### Results for crystals of three elements: effective electron mass and band gap

Calculated quantities: effective electron mass and band gap. Set: 12 crystals of three elements. Method: PW91. Program: FLEUR MaX-R8.1. Structures used in these calculations had been relaxed with PBE. Mean atomic mass is listed for reference. It is determined by the formula and not by the calculations.

| crystal | structure | electron mass (mₑ) | band gap (eV) | mean atomic mass (u) |
|---|---|---|---|---|
| LuNbO4 | Cmmm | 0.891 | 2.30 | 55 |
| CsAuF2 | R-3m | 0.545 | 0.38 | 92 |
| HfGeO4 | P2/c | 0.526 | 3.33 | 53 |
| CsCuF2 | R-3m | 0.525 | 0.46 | 59 |
| BaZrO3 | cubic perovskite | 0.514 | 3.17 | 55 |
| CsAgF2 | R-3m | 0.473 | 1.98 | 70 |
| CsNaF2 | R-3m | 0.444 | 5.53 | 48 |
| RbZnF3 | cubic perovskite | 0.425 | 3.71 | 42 |
| Sc5Ga2N7 | R-3m | 0.392 | 0.64 | 33 |
| GaAl3N4 | P-43m | 0.352 | 3.32 | 26 |
| ScInN2 | P-4m2 | 0.267 | 1.20 | 47 |
| SiSn3O8 | R-3 | 0.155 | 0.99 | 43 |

In general, where the mean atomic mass is higher, the effective electron mass is larger too. Compare CsAgF2 (mean atomic mass 70 u, effective electron mass 0.473 mₑ) with HfGeO4 (mean atomic mass 53 u, effective electron mass 0.526 mₑ). Here the crystal with the higher mean atomic mass has the smaller effective electron mass. Averaged over the 3 crystals that contain nitrogen, the effective electron mass is 0.337 mₑ. Averaged over the rest, it is 0.500 mₑ. In the series CsCuF2 0.525 mₑ, CsAgF2 0.473 mₑ, CsAuF2 0.545 mₑ, one element is replaced by the next one down its group at each step. The effective electron mass does not change monotonically along it. The largest value of effective electron mass is found for LuNbO4, the smallest for SiSn3O8. The two values are 0.891 mₑ and 0.155 mₑ.